This entry records maximum gap near the Fermi level and change in volume per atom for 20 point defects in crystals that contain oxygen. None of the values are measured: each comes from a PBE calculation in VASP 6.6.1.

<table>
<tr><th>crystal</th><th>crystal structure</th><th>defect</th><th>max. gap near the Fermi level (eV)</th><th>change in volume (%)</th></tr>
<tr><td>Bi2SeO2</td><td>I4/mmm</td><td>Ti-doped, cell of 25 atoms</td><td>0.63</td><td>−1.80</td></tr>
<tr><td>NbVO5</td><td>Cc</td><td>10% N</td><td>0.87</td><td>2.27</td></tr>
<tr><td>Li2TaNbO6</td><td>R3</td><td>Cd-doped, cell of 40 atoms</td><td>3.07</td><td>2.98</td></tr>
<tr><td>Al3GaO6</td><td>R3</td><td>Cd-doped, cell of 40 atoms</td><td>3.89</td><td>2.35</td></tr>
<tr><td>Na6PbO5</td><td>I4mm</td><td>16.7% Cd</td><td>0.87</td><td>6.37</td></tr>
<tr><td>WO3</td><td>Cmcm</td><td>12.5% Ta, +2.4% biaxial strain in the (010) plane</td><td>1.33</td><td>0.04</td></tr>
<tr><td>GdVO4</td><td>I4_1/amd</td><td>16.7% Ge</td><td>2.89</td><td>0.30</td></tr>
<tr><td>TiMnO3</td><td>R-3</td><td>V-doped, cell of 40 atoms</td><td>0.56</td><td>−0.59</td></tr>
<tr><td>SiO2</td><td>P4_2/mnm</td><td>Bi-doped, cell of 24 atoms</td><td>2.03</td><td>11.63</td></tr>
<tr><td>Zr2TiSiO8</td><td>I-4m2</td><td>La-doped, cell of 36 atoms</td><td>3.40</td><td>3.81</td></tr>
<tr><td>MgZnAl4O8</td><td>F-43m</td><td>Pb-doped, cell of 28 atoms</td><td>1.55</td><td>6.83</td></tr>
<tr><td>Ga2O3</td><td>C2/m</td><td>12.5% Ge</td><td>1.52</td><td>2.55</td></tr>
<tr><td>BaTiO3</td><td>R3m</td><td>La-doped, −1% biaxial strain in the (0001) plane, cell of 35 atoms</td><td>2.06</td><td>−1.89</td></tr>
<tr><td>LuY2ScO6</td><td>P3m1</td><td>F-doped, cell of 30 atoms</td><td>3.87</td><td>1.11</td></tr>
<tr><td>Na2TaNbO6</td><td>R3</td><td>Pb-doped, cell of 30 atoms</td><td>2.35</td><td>2.03</td></tr>
<tr><td>MgZnO2</td><td>Cm</td><td>11.1% La, −2% biaxial strain in the (10-10) plane</td><td>1.47</td><td>3.25</td></tr>
<tr><td>BaZr2PbO6</td><td>Pmm2</td><td>8.33% F</td><td>3.43</td><td>1.56</td></tr>
<tr><td>Mg2As2O7</td><td>C2/m</td><td>4.76% P</td><td>1.01</td><td>4.32</td></tr>
<tr><td>GaInO3</td><td>R32</td><td>Zr-doped, cell of 40 atoms</td><td>1.50</td><td>1.19</td></tr>
<tr><td>ZrHf2TiO8</td><td>Pm</td><td>Cl-doped, cell of 24 atoms</td><td>2.92</td><td>−1.80</td></tr>
</table>

Change in volume per atom runs from −1.89 % for La-doped BaTiO3 up to 11.63 % for Bi-doped SiO2. Maximum gap near the Fermi level and change in volume per atom do not appear to be connected in any clear way across these crystals.